## Worked example: maximum zone-centre phonon frequency without LO shift, volume per atom and formation energy for crystals that contain iridium

Below are 14 crystals that contain iridium. Their maximum zone-centre phonon frequency without LO shift, volume per atom and formation energy were computed at the MACE-MPA-0 level with MACE.

| crystal | max. phonon at Γ, no LO shift (cm⁻¹) | volume per atom (Å³) | formation energy (eV/atom) |
|---|---|---|---|
| Ir2Sb (antifluorite) | 202.43 | 18.3 | 0.17 |
| Al2CuPt2Ir (P-4m2) | 303.20 | 17.3 | -0.29 |
| Pd2PtIrGe2 (P4/nmm) | 263.96 | 16.2 | -0.35 |
| PdPtIr2Si4 (Pm) | 390.81 | 14.8 | -0.68 |
| Pd3Ir3Si2Ge (P-6) | 361.03 | 14.5 | -0.49 |
| ScTaIr6B (F-43m) | 686.71 | 14.3 | -0.71 |
| Al3Cu2Ir (Fmm2) | 378.59 | 14.0 | -0.26 |
| CoIrSiGe (Pmn2_1) | 432.39 | 14.0 | -0.45 |
| Al6RhIr5 (P4/mmm) | 401.56 | 13.6 | -0.98 |
| Al2CuIr (Heusler) | 305.89 | 13.4 | -0.59 |
| Fe3Ir3AsP2 (Pm) | 375.85 | 13.3 | -0.24 |
| Ni6PtIrSi8 (Pm) | 395.47 | 12.8 | -0.55 |
| Co2NiIr (P3m1) | 238.89 | 12.1 | 0.06 |
| LiScIr4O8 (F-43m) | 519.79 | 11.8 | -1.21 |

There is a general trend between the formation energy and the maximum zone-centre phonon frequency without LO shift. It is not strict, but a higher formation energy mostly means a lower maximum zone-centre phonon frequency without LO shift. Al3Cu2Ir and Al2CuIr run against this tendency. Although Al3Cu2Ir has the higher formation energy (-0.26 eV/atom, compared with -0.59 eV/atom for Al2CuIr), its maximum zone-centre phonon frequency without LO shift of 378.59 cm⁻¹ is higher than the 305.89 cm⁻¹ of Al2CuIr. The highest maximum zone-centre phonon frequency without LO shift in the table belongs to ScTaIr6B, at 686.71 cm⁻¹. The lowest belongs to Ir2Sb, at 202.43 cm⁻¹.